Calculations with PET-OMat-S in UPET 0.3.1 give the elastic constant C11, volume per atom and minimum optical phonon frequency of the 11 crystals of space group Pm-3m listed in the table below. The mean atomic mass in the table is not a result of the calculations. It follows directly from the formula.

```
crystal  C11 (GPa)  volume per atom (Å³)  mean atomic mass (u)  min. optical phonon at Γ (cm⁻¹)
Cr4C3N       464.6                  8.54                 32.25                            19.39
NbV3C4       573.2                  9.72                 36.72                           200.13
Fe3GeC       420.8                 10.32                 50.44                            91.32
Ta3NbC4      643.0                 11.27                 85.47                           139.51
Ni3NCl3      166.3                 13.82                 42.35                          -194.53
CdIr3N       324.5                 14.30                140.62                          -125.99
TiTa3P4      383.6                 16.03                 89.33                          -125.56
GaCd3N        76.2                 20.20                 84.19                           -27.10
Ag8SeS3       70.5                 20.76                 86.51                           -46.73
MgSn3S4      136.0                 23.57                 63.58                           -94.90
Sr3PCl3       81.5                 31.69                 57.17                            60.61
```

On the whole, the volume per atom is smaller where the elastic constant C11 is higher. This is a tendency, not a strict law. One departure from the rule is found in Ta3NbC4, whose elastic constant C11 of 643.0 GPa is higher than the 464.6 GPa of Cr4C3N, while its volume per atom of 11.27 Å³ is larger than the 8.54 Å³ of Cr4C3N. The comparison of TiTa3P4 with Ni3NCl3 likewise runs against the trend. The elastic constant C11 of TiTa3P4 is higher (383.6 GPa versus 166.3 GPa), but its volume per atom of 16.03 Å³ is larger than the 13.82 Å³ of Ni3NCl3. If we separate the 4 crystals that contain carbon from the rest, the mean elastic constant C11 is 525.4 GPa in the first group and 176.9 GPa in the second. The highest elastic constant C11 in the table belongs to Ta3NbC4 (643.0 GPa), the lowest to Ag8SeS3 (70.5 GPa).

A minus sign in front of a phonon frequency in this table marks it as imaginary, and an imaginary frequency shows that this form of the structure is not stable.